Crystals of space group P4/mmm: calculated density of states near the Fermi level and Fermi velocity

Using PySCF, I obtained the density of states near the Fermi level and Fermi velocity of 9 crystals of space group P4/mmm at the PBEsol level. These calculated values are listed in the table. The structures used here had been relaxed with r2SCAN in advance. I obtained the mean atomic mass from the chemical formula alone, not from the calculations.

| crystal | DOS within 0.2 eV of the Fermi level (states/eV per atom) | mean atomic mass (u) | mean Fermi velocity (×10⁵ m/s) |
|---|---|---|---|
| AuSn | 0.4 | 158 | 12.210 |
| HgCdTe2 | 0.5 | 142 | 6.924 |
| HgSnSe2 | 0.3 | 119 | 8.128 |
| HgCdSe2 | 0.4 | 118 | 6.019 |
| CdHgS2 | 0.3 | 94 | 5.318 |
| LaInN2 | 0.3 | 70 | 3.081 |
| Ga2Cu | 0.3 | 68 | 11.448 |
| Cu2ClF | 0.2 | 45 | 2.019 |
| MnAl2 | 0.5 | 36 | 4.498 |

The Fermi velocity ranges from 2.019 ×10⁵ m/s for Cu2ClF to 12.210 ×10⁵ m/s for AuSn. I observe a general tendency for the Fermi velocity to be higher in crystals whose mean atomic mass is higher, with some exceptions. The trend breaks down for HgCdSe2 relative to Ga2Cu. Its mean atomic mass is higher, at 118 u against 68 u, but its Fermi velocity is lower, at 6.019 ×10⁵ m/s against 11.448 ×10⁵ m/s.